# Calculated maximum atomic spin moment and gap between filled and empty levels for point defects in crystals that contain aluminium

The table below lists the maximum atomic spin moment and gap between filled and empty levels of 10 point defects in crystals that contain aluminium, all calculated with HSEsol in VASP 6.6.1. For the crystal structures, a relaxation with another method, PBEsol, was done first.

<table>
<tr><th>crystal</th><th>crystal structure</th><th>defect</th><th>max. spin moment of an atom (μB)</th><th>gap between filled and empty levels (eV)</th></tr>
<tr><td>Al3GaB2N6</td><td>P31m</td><td>25% Hg</td><td>0.2</td><td>0.00</td></tr>
<tr><td>VAlC2</td><td>P6_3mc</td><td>H interstitial, cell of 33 atoms</td><td>0.9</td><td>0.00</td></tr>
<tr><td>Al2GaInO6</td><td>P-3m1</td><td>Cd-doped, cell of 40 atoms</td><td>0.3</td><td>0.47</td></tr>
<tr><td>AlAs</td><td>wurtzite</td><td>H interstitial, cell of 37 atoms</td><td>0.1</td><td>0.08</td></tr>
<tr><td>AlNiF5</td><td>Immm</td><td>Ge-doped, cell of 28 atoms</td><td>1.8</td><td>0.05</td></tr>
<tr><td>Al5Sb2P3</td><td>I-4m2</td><td>4% Zn</td><td>0.0</td><td>0.00</td></tr>
<tr><td>GaAl3N4</td><td>Pm-3m</td><td>N interstitial, cell of 33 atoms</td><td>0.2</td><td>0.00</td></tr>
<tr><td>AlInP2</td><td>P3m1</td><td>11.1% Pb</td><td>0.1</td><td>0.35</td></tr>
<tr><td>Al4Bi2O9</td><td>Pbam</td><td>Bi vacancy, cell of 29 atoms</td><td>0.6</td><td>0.27</td></tr>
<tr><td>AlGaIn2O6</td><td>P-6m2</td><td>Cd-doped, cell of 30 atoms</td><td>0.1</td><td>0.00</td></tr>
</table>

There is no clear pattern linking the maximum atomic spin moment to the gap between filled and empty levels in these data. The 3 crystals that contain indium have a mean gap between filled and empty levels of 0.27 eV, the others one of 0.06 eV.